Computed electron affinity, band gap and ionisation energy for a set of single layers that contain tellurium

This table contains 6 single layers that contain tellurium. Their electron affinity, band gap and ionisation energy were not taken from experiment but calculated with HSE06 in the unnamed code. The geometries are those obtained from an earlier relaxation with r2SCAN.

```
crystal	electron affinity (eV)	band gap (eV)	ionisation energy (eV)
ThTe2I2	3.8	2.2	5.99
HfTe2I2	3.9	1.9	5.77
ZrTe2I2	4.1	1.7	5.84
Sb2Te3	4.2	1.0	5.27
Bi2Te3	4.4	1.4	5.80
YTe2I2	4.4	1.7	6.11
```

In general, a larger electron affinity goes with a smaller band gap in this table, although the relation does not hold for every pair. Against this tendency, the band gap of YTe2I2 (1.7 eV) is larger than that of Sb2Te3 (1.0 eV), even though the electron affinity of YTe2I2 (4.4 eV) is larger than that of Sb2Te3 (4.2 eV).